On the elastic constant C33 and volume per atom of crystals that contain tin

In the table that follows, 13 crystals that contain tin are listed together with their elastic constant C33 and volume per atom. These values were not measured but calculated, with PET-OMat-S in UPET.

```
crystal               C33 (GPa)  volume per atom (Å³)
ZnSnTe2 (R-3m)            71.14                28.044
Sn5TeSe2S2 (R-3m)         62.51                27.515
SrPtSn3 (I4mm)            85.99                27.076
BaSnS3 (R3m)              47.29                26.326
CsLaSn2S6 (P4/mmm)       109.66                25.901
Si3Sn3P8 (P-6)            84.52                25.565
InCuSn2 (P-3m1)           41.19                24.457
CuAgSn2 (P-6m2)           92.29                21.748
Lu2Pd2Sn (P4/mbm)        127.89                21.090
Sc2Ni2SnTe (R3m)         166.47                19.218
Ti2CoCuSn2 (P3m1)         99.08                17.121
Si3SnC2 (I-4m2)          145.23                15.406
Fe3Co4Ni2Sn3 (P-3m1)     225.49                13.462
```

The volume per atom and the elastic constant C33 largely ran against each other: a larger volume per atom usually came with a lower elastic constant C33. This did not hold for SrPtSn3 and InCuSn2. The volume per atom of SrPtSn3 was larger (27.076 Å³ against 24.457 Å³), while its elastic constant C33 was higher (85.99 GPa against 41.19 GPa). A further exception was ZnSnTe2. Its volume per atom (28.044 Å³) was larger than that of BaSnS3 (26.326 Å³), yet its elastic constant C33 (71.14 GPa) was higher than the 47.29 GPa found for BaSnS3. The highest elastic constant C33 in the table was that of Fe3Co4Ni2Sn3, 225.49 GPa, and the lowest was that of InCuSn2, 41.19 GPa.

Not all of these crystals were necessarily possible to make. The calculations did not decide this, and some existed only on paper.